# Calculated band gap, mean nearest-neighbour distance and density for crystals of space group R3m that contain sulfur

The table below lists the band gap, mean nearest-neighbour distance and density of 10 crystals of space group R3m that contain sulfur, all calculated with AM05 in SIESTA 5.4.2. Whether all of these crystals can actually be made is not something these calculations can answer, and some have so far existed only on paper.

```
crystal	band gap (eV)	mean nearest-neighbour distance (Å)	density (g/cm³)
CoPdSO	0.000	2.022	7.0
Cd3Hg2Se3S2	0.000	2.600	6.2
Zn3Hg2Se3S2	0.000	2.466	6.1
Mg3Hg4Se5S2	0.000	2.587	5.8
Zn2TeS	0.474	2.397	5.1
Zn2SeS	1.656	2.350	4.8
Mg3Cd4Se5S2	1.083	2.573	4.3
MgZn4Se2S3	1.661	2.394	4.1
Mg3Zn4Se5S2	1.675	2.459	4.0
MgZnSeS	2.111	2.393	3.6
```

Crystals with a higher density tend to have a smaller band gap, though the trend is not strict. This does not hold for Zn2SeS and Mg3Cd4Se5S2: the density of Zn2SeS is higher (4.8 g/cm³ compared with 4.3 g/cm³), but its band gap is larger, 1.656 eV against 1.083 eV. In the sequence Mg3Zn4Se5S2 1.675 eV, Mg3Cd4Se5S2 1.083 eV, Mg3Hg4Se5S2 0.000 eV, each step down the group gives a smaller value of the band gap. Averaged over the 3 entries that contain mercury, the band gap is 0.000 eV, while the remaining crystals average 1.237 eV.